### Crystals of space group Pmc2_1 that contain sulfur: lattice parameter a and density

The table lists lattice parameter a and density for 6 crystals of space group Pmc2_1 that contain sulfur, calculated with PET-MAD-S 1.6 in UPET 0.3.1. Unlike the other columns, mean atomic mass is taken from the formula rather than calculated.

| crystal | a (Å) | mean atomic mass (u) | density (g/cm³) |
|---|---|---|---|
| Hg2SeS | 4.28 | 128.1 | 7.6 |
| CdHgS2 | 4.19 | 94.3 | 6.1 |
| Cd2SeS | 4.26 | 84.0 | 5.2 |
| CdZnS2 | 3.96 | 60.5 | 4.5 |
| Zn2SeS | 3.91 | 60.4 | 4.7 |
| TiVS2 | 3.29 | 40.7 | 4.7 |

The density is highest for Hg2SeS, at 7.6 g/cm³, and lowest for CdZnS2, at 4.5 g/cm³. Crystals with a higher density mostly have a higher mean atomic mass as well. TiVS2 and CdZnS2 break the pattern. The density of TiVS2 is higher (4.7 g/cm³ against 4.5 g/cm³), but its mean atomic mass is lower (40.7 u against 60.5 u). Density is mean atomic mass over volume per atom. For CdZnS2 the heavier atoms are outweighed by a larger volume per atom (22.30 Å³ against 14.48 Å³ for TiVS2), so CdZnS2 is the less dense of the two.